Set: 16 films with (001) faces. Quantities: work function and density of states near the Fermi level. Source: PBEsol calculations in Quantum ESPRESSO 7.5.

```
crystal         crystal structure                     film  work function (eV)  DOS within 0.2 eV of the Fermi level (states/eV per atom)
MnGa(001)                   P2_13                    7.1 Å                4.37                                                      0.742
HfCuGe(001)                I4/mmm                    6.7 Å                3.73                                                      0.363
FeCoMoB4(001)                   –  12 Å, Fe at the surface                4.71                                                      0.351
ZrN(001)                rock salt                   15.9 Å                2.34                                                      0.339
Ta2MoSi6(001)                C222                   19.6 Å                4.04                                                      0.497
Ni3Sn2Bi2(001)               C2/m                   15.6 Å                4.24                                                      0.520
Al(001)                       fcc                   14.1 Å                4.26                                                      0.449
NbSi2(001)                 I4/mmm                   16.4 Å                4.25                                                      0.325
AlCu(001)                       –   7 Å, Al at the surface                4.52                                                      0.482
PdSe2(001)                   Pa-3                   15.8 Å                4.89                                                      0.568
Ga(001)                      Cmce                    9.0 Å                4.19                                                      0.285
ZrNb(001)                  P2_1/m                   17.0 Å                3.45                                                      1.353
Co3Ni2(001)                  C2/m                    7.7 Å                4.55                                                      1.299
GaRu2Bi(001)                 P2_1                   15.2 Å                4.30                                                      0.949
PdSi(001)                   P2_13                    7.2 Å                4.66                                                      0.327
FeCo3(001)                   C2/c                    4.0 Å                5.08                                                      1.302
```

Top of the range in work function: FeCo3(001), 5.08 eV. Bottom: ZrN(001), 2.34 eV. No clear trend links the density of states near the Fermi level to the work function here. Al(001) and GaRu2Bi(001) have nearly the same work function, 4.26 eV and 4.30 eV. Their density of states near the Fermi level differs clearly: 0.449 states/eV per atom against 0.949 states/eV per atom.